**Point defects in crystals that contain tin: outward shift of the neighbours, maximum shift of a host atom and gap between filled and empty levels**

The following table gives calculated values of outward shift of the neighbours, maximum shift of a host atom and gap between filled and empty levels for 12 point defects in crystals that contain tin. All calculations used PBE and were run in the unnamed code.

| crystal | crystal structure | defect | mean outward shift of neighbours (Å) | max. shift of a host atom (Å) | gap between filled and empty levels (eV) |
|---|---|---|---|---|---|
| HfSnO4 | Cmmm | Sn-on-Hf antisite, cell of 24 atoms | 0.00 | 0.01 | 2.0 |
| Ba2ZrSnO6 | Fm-3m | Sn-on-Zr antisite, cell of 40 atoms | -0.01 | 0.02 | 2.6 |
| ZrPdSn | half-Heusler | Sn vacancy, cell of 23 atoms | 0.02 | 0.02 | 0.0 |
| TiSn3SeS7 | – | Se-on-S antisite (site 3 of 5), sheet, cell of 36 atoms | 0.01 | 0.04 | 0.5 |
| SnPb2Se3 | P-3m1 | Sn-on-Se antisite (next to 3 Pb and 3 Sn), cell of 24 atoms | 0.00 | 0.13 | 0.0 |
| SnS2 | Fd-3m | S-on-Sn antisite, cell of 48 atoms | -0.12 | 0.13 | 1.2 |
| HgSnCO | R3m | C vacancy, cell of 63 atoms | -0.03 | 0.15 | 0.1 |
| Si2SnC | R3m | C-on-Si antisite (next to 3 Si and 1 Sn), cell of 28 atoms | -0.28 | 0.30 | 0.0 |
| ZrHf2Si4SnO16 | Immm | Hf-on-Si antisite (site 2 of 2), cell of 24 atoms | 0.20 | 0.36 | 2.6 |
| Si7Ge8Sn | Cm | Si vacancy (site 6 of 7), cell of 31 atoms | -0.30 | 0.53 | 0.0 |
| SiSn7 | P3m1 | Sn vacancy (site 6 of 7), cell of 31 atoms | -0.35 | 0.54 | 0.0 |
| Si5GeSn2 | Cm | Sn vacancy (next to 1 Ge, 2 Si and 1 Sn), cell of 31 atoms | -0.50 | 1.20 | 0.0 |

- The outward shift of the neighbours is largest for the Hf-on-Si antisite in ZrHf2Si4SnO16 and smallest for the Sn vacancy in Si5GeSn2, at 0.20 Å and -0.50 Å respectively.
- A larger outward shift of the neighbours mostly goes with a smaller maximum shift of a host atom in this table.
- The trend does not hold for every pair. The Hf-on-Si antisite in ZrHf2Si4SnO16 has the larger outward shift of the neighbours (0.20 Å against -0.01 Å), yet its maximum shift of a host atom is larger than that of the Sn-on-Zr antisite in Ba2ZrSnO6 (0.36 Å against 0.02 Å).
- For the 3 entries that contain zirconium, the outward shift of the neighbours averages 0.07 Å. For all other entries it averages -0.17 Å.